Maximum shift of a host atom, outward shift of the neighbours and defect formation energy computed for point defects in crystals that contain chromium

For 7 point defects in crystals that contain chromium we compute the maximum shift of a host atom, outward shift of the neighbours and defect formation energy with PBE, using VASP 6.6.1, and collect the results in the table below.

| crystal | crystal structure | defect | max. shift of a host atom (Å) | mean outward shift of neighbours (Å) | defect formation energy (eV) |
|---|---|---|---|---|---|
| CrAl3O6 | R3 | Al vacancy (site 1 of 3), cell of 39 atoms | 0.23 | 0.2 | 7.0 |
| Ti4Cr2CN | P-3m1 | N vacancy, cell of 31 atoms | 0.06 | 0.1 | 3.6 |
| Cr4AlCuS8 | F-43m | S vacancy (next to 3 Cr and 1 Cu), cell of 27 atoms | 0.53 | 0.2 | 3.0 |
| ZnCr2Se4 | spinel | Se vacancy, cell of 27 atoms | 0.65 | 0.3 | 2.8 |
| CrSi2 | P6_222 | Si vacancy, cell of 26 atoms | 0.20 | 0.0 | 1.7 |
| CrPdO2 | R-3m | Pd vacancy, cell of 27 atoms | 0.09 | 0.1 | 0.8 |
| CrFeO3 | R-3 | Cr-on-Fe antisite, cell of 40 atoms | 0.07 | 0.0 | -1.5 |

The table shows a general tendency for the maximum shift of a host atom to rise as the outward shift of the neighbours rises. The N vacancy in Ti4Cr2CN and the Si vacancy in CrSi2 depart from the trend. With an outward shift of the neighbours of 0.1 Å, the N vacancy in Ti4Cr2CN exceeds the Si vacancy in CrSi2 (0.0 Å), yet the maximum shift of a host atom of the N vacancy in Ti4Cr2CN, 0.06 Å, is smaller than that of the Si vacancy in CrSi2, 0.20 Å. For the maximum shift of a host atom, the Se vacancy in ZnCr2Se4 marks the upper end of the table at 0.65 Å, and the N vacancy in Ti4Cr2CN marks the lower end at 0.06 Å.